## Calculated minimum direct gaps for crystals that contain indium

The numbers below are calculated, not measured. They give minimum direct gaps for 9 crystals that contain indium, from HSE06@PBE runs in GPAW 26.7.0. The structures were relaxed with LDA before these calculations. The mean atomic mass isn't a calculated result. It follows from the formula.

| crystal | structure | minimum direct gap (eV) | mean atomic mass (u) |
|---|---|---|---|
| InHO2 | Pmn2_1 | 3.8 | 36.96 |
| Li2InCl5 | I4/m | 4.3 | 38.24 |
| AlGaIn2O6 | Cm | 3.6 | 42.23 |
| GaInS3 | Cm | 2.2 | 56.14 |
| In7BAs2P6 | Pm | 0.9 | 71.89 |
| AlIn7As2P6 | Pm | 1.5 | 72.90 |
| AlIn3As4 | Cm | 1.0 | 83.89 |
| GaInSe3 | Cm | 1.2 | 84.29 |
| GaInTe3 | Cm | 0.8 | 113.47 |

If you sort by minimum direct gap, the mean atomic mass mostly drops as you go. A larger minimum direct gap tends to mean a lower mean atomic mass. It doesn't hold for every pair. GaInSe3 has a minimum direct gap of 1.2 eV and In7BAs2P6 one of 0.9 eV. Still, the mean atomic mass of GaInSe3 (84.29 u) is higher than that of In7BAs2P6 (71.89 u).